**Degrees of spin polarisation near the Fermi level of crystals that contain cobalt from calculation**

Calculations with TPSS in Quantum ESPRESSO supply the degrees of spin polarisation near the Fermi level of 8 crystals that contain cobalt, and the table collects the results. Before these calculations, the crystal structures had been relaxed with a different method, namely PBEsol. Mean atomic mass is included for comparison, but it comes from the formula and not from the calculations.

| crystal | structure | mean atomic mass (u) | degree of spin polarisation (%) |
|---|---|---|---|
| CoNiCuPt | Pmmm | 94 | 63.4 |
| FeCoNiPt | Pmmm | 92 | 41.2 |
| CoRh | Cmcm | 81 | 16.0 |
| AlCoAg2 | P3m1 | 75 | 33.0 |
| FeCo | P2_1/m | 57 | 61.2 |
| CoSi | Pmmn | 44 | 9.4 |
| CoSi | CsCl type | 44 | 61.1 |
| FeCoB2 | Pmc2_1 | 34 | 58.7 |

CoNiCuPt stands out with a degree of spin polarisation near the Fermi level of 63.4 %, the highest in the table, while the degree of spin polarisation near the Fermi level of CoSi (Pmmn), at 9.4 %, is the lowest. For this set of crystals, the mean atomic mass and the degree of spin polarisation near the Fermi level vary largely independently of one another.